This table brings together 18 crystals that contain arsenic and their formation energies. The numbers come from r2SCAN calculations run in VASP 6.6.1. The mean atomic mass is fixed by the formula, so it is not a calculated result like the rest.

```
crystal,formation energy (eV/atom),mean atomic mass (u)
Ta2AsP (Imm2),-0.812,116.95
NaSn2As2 (R-3m),-0.322,82.05
Al3As2P (Cm),-0.665,43.63
Ag3AsSe4 (I-42m),-0.103,89.30
In5AsP4 (R3m),-0.371,77.29
SrAgAs (P6_3/mmc),-0.928,90.14
GeAs2Te2S2 (I-4m2),0.131,77.40
Al3In3Sb2AsP3 (Amm2),-0.397,69.73
GaIn4BAs6 (Cm),-0.201,82.45
Y4Sb2AsP (P2/m),-1.605,88.13
B5As2PN2 (R3m),-0.080,26.29
Al5InSbAs5 (Pm),-0.502,62.18
Mg3SbAs (Cmme),-0.492,53.92
Ga4SbAs4N (R3m),-0.213,71.43
Nb4As3P (P1),-0.867,78.42
Ga4AsN3 (P3m1),-0.337,49.48
GaIn2As3 (I-4m2),-0.388,87.35
In4BSb4As (R-3m),0.214,103.21
```

Of all the crystals in the table, In4BSb4As has the highest formation energy at 0.214 eV/atom, while Y4Sb2AsP has the lowest formation energy at −1.605 eV/atom. Knowing the mean atomic mass of a crystal here tells you little about its formation energy. On average, the formation energy is −0.022 eV/atom for the 3 crystals that contain boron and −0.525 eV/atom for the rest. The mean atomic mass of Ag3AsSe4, 89.30 u, is very close to that of SrAgAs, 90.14 u. Their formation energy is not: −0.103 eV/atom for Ag3AsSe4 and −0.928 eV/atom for SrAgAs.